## Overview of band gap and electron affinity in films with (110) faces

For 16 films with (110) faces, we calculated the band gap and electron affinity with WC in SIESTA, and the results are collected below.

| crystal | crystal structure | film | band gap (eV) | electron affinity (eV) |
|---|---|---|---|---|
| K2IBr(110) | P4/mmm | 11.9 Å | 3.6 | 1.403 |
| ZnF2(110) | rutile | 13.3 Å | 3.4 | 5.018 |
| CdCN2(110) | I-42d | 3.4 Å | 2.8 | 2.646 |
| YVO4(110) | I4_1/amd | 7.5 Å | 2.7 | 4.589 |
| NbBO4(110) | I4_1/amd | 4.4 Å | 2.4 | 5.324 |
| CdS(110) | zinc blende | 4.1 Å | 2.3 | 3.580 |
| Sr2SnO4(110) | Cmce | 5.2 Å | 2.1 | 2.131 |
| BaSrTe2(110) | – | 10 Å, Sr at the surface | 2.1 | 1.966 |
| Sn(110) | diamond | 4.7 Å, H-capped | 1.4 | 3.467 |
| SnS2(110) | I-42d | 13.6 Å | 1.3 | 5.035 |
| LiZnP(110) | half-Heusler | 10.2 Å | 1.1 | 2.943 |
| SrTe(110) | rock salt | 7.1 Å | 1.1 | 2.324 |
| SnS(110) | Pnma | 7.5 Å | 1.1 | 4.061 |
| SiGe(110) | zinc blende | 11.9 Å, H-capped | 1.0 | 3.465 |
| GaAs(110) | zinc blende | 12.1 Å | 1.0 | 3.890 |
| BaCdTe2(110) | – | 10 Å, Cd at the surface | 0.4 | 5.277 |

There is no clear trend linking the electron affinity to the band gap in this set. ZnF2(110) and SnS2(110) have almost the same electron affinity (5.018 eV and 5.035 eV), but their band gap differs clearly: 3.4 eV against 1.3 eV.